**Point defects in crystals that contain indium, calculated maximum shift of a host atom, outward shift of the neighbours and defect formation energy**

Calculations with PBEsol in Quantum ESPRESSO gave the maximum shift of a host atom, outward shift of the neighbours and defect formation energy of 7 point defects in crystals that contain indium, which are listed here.

```
crystal   crystal structure                                             defect  max. shift of a host atom (Å)  mean outward shift of neighbours (Å)  defect formation energy (eV)
InP                wurtzite                 P-on-In antisite, cell of 36 atoms                          0.227                                -0.157                         1.729
InTlN2                 P3m1  Tl-on-In antisite (site 2 of 2), cell of 32 atoms                          0.087                                 0.072                         1.691
GaIn4As5                R3m         As vacancy (site 4 of 5), cell of 29 atoms                          0.558                                -0.344                         2.270
InTe              rock salt                       In vacancy, cell of 31 atoms                          0.029                                 0.016                        -0.044
GaIn3P4               P-43m                       Ga vacancy, cell of 31 atoms                          0.208                                -0.208                         4.448
YSc2InN4               P2/m                 In-on-Y antisite, cell of 32 atoms                          0.050                                -0.011                         3.973
Sc4InN5                R-3m          N vacancy (site 1 of 3), cell of 29 atoms                          0.117                                 0.044                         1.977
```

The maximum shift of a host atom is mostly smaller where the outward shift of the neighbours is larger, though not in every case. The tendency does not hold for the Tl-on-In antisite in InTlN2 and the In vacancy in InTe. Although the Tl-on-In antisite in InTlN2 has the larger outward shift of the neighbours, 0.072 Å compared with 0.016 Å, its maximum shift of a host atom of 0.087 Å is larger than the 0.029 Å of the In vacancy in InTe. The largest outward shift of the neighbours in the table belongs to the Tl-on-In antisite in InTlN2, at 0.072 Å. The smallest outward shift of the neighbours belongs to the As vacancy in GaIn4As5, at -0.344 Å. The defect energies refer to neutral defects and to exchange of atoms with the pure elements.